### Crystals of space group R32: density and minimum direct gap

Listed here are 9 crystals of space group R32 together with their density and minimum direct gap. The values come from PBEsol calculations run in the unnamed code.

```
crystal	density (g/cm³)	minimum direct gap (eV)
LaScIn2O6	6.391	2.9
LaIn2BiO6	8.070	2.1
GaFeO3	5.801	0.8
In7Te10	5.741	0.9
InFeO3	6.343	0.9
YInO3	6.150	2.8
MgAl2SnO6	5.085	1.6
YAl2BO6	4.388	3.6
AlFeO3	4.676	0.8
```

No clear trend links the density to the minimum direct gap in the data shown. Taking only the 3 crystals that contain iron, the minimum direct gap averages 0.8 eV. The remaining crystals average 2.3 eV.